## Surface energy, mean nearest-neighbour distance, ionisation energy and minimum direct gap across films with (10-11) faces

Here is a table of 10 films with (10-11) faces with their surface energy, mean nearest-neighbour distance, ionisation energy and minimum direct gap, all calculated with r2SCAN in the unnamed plane-wave code.

| crystal | crystal structure | film | surface energy (J/m²) | mean nearest-neighbour distance (Å) | ionisation energy (eV) | minimum direct gap (eV) |
|---|---|---|---|---|---|---|
| ZnGeO3(10-11) | R-3 | 8.2 Å | 1.535 | 1.82 | 7.432 | 2.39 |
| TiZnO3(10-11) | R-3 | 16.7 Å | 1.272 | 1.88 | 6.948 | 3.27 |
| MgGeO3(10-11) | R-3 | 12.3 Å | 1.818 | 1.86 | 6.189 | 3.19 |
| Hf2CN4(10-11) | P-3m1 | 8.5 Å | 1.006 | 1.71 | 5.772 | 3.26 |
| CaSnO3(10-11) | R-3 | 18.2 Å | 1.459 | 2.08 | 5.223 | 2.83 |
| CaMg2Sb2(10-11) | P-3m1 | 10.6 Å | 0.813 | 2.86 | 5.137 | 1.42 |
| KSbO3(10-11) | R-3 | 9.1 Å | 0.725 | 2.08 | 4.908 | 3.18 |
| BaCd2As2(10-11) | P-3m1 | 6.9 Å | 0.719 | 2.74 | 4.344 | 0.85 |
| SrMg2As2(10-11) | P-3m1 | 13.5 Å | 0.564 | 2.75 | 3.950 | 2.05 |
| MgZn2N2(10-11) | P-3m1 | 10.2 Å | 1.100 | 2.05 | 3.784 | 0.54 |

If you compare surface energies and ionisation energies, the crystals with the higher surface energies mostly also have the higher ionisation energies. MgZn2N2(10-11) goes against this. Its surface energy is higher than that of KSbO3(10-11) (1.100 J/m² against 0.725 J/m²), yet its ionisation energy is lower (3.784 eV against 4.908 eV). Splitting the table helps here: the 5 crystals that contain oxygen average 1.362 J/m² in surface energy, the others 0.840 J/m². MgGeO3(10-11) has the highest surface energy, at 1.818 J/m², while SrMg2As2(10-11) has the lowest, at 0.564 J/m².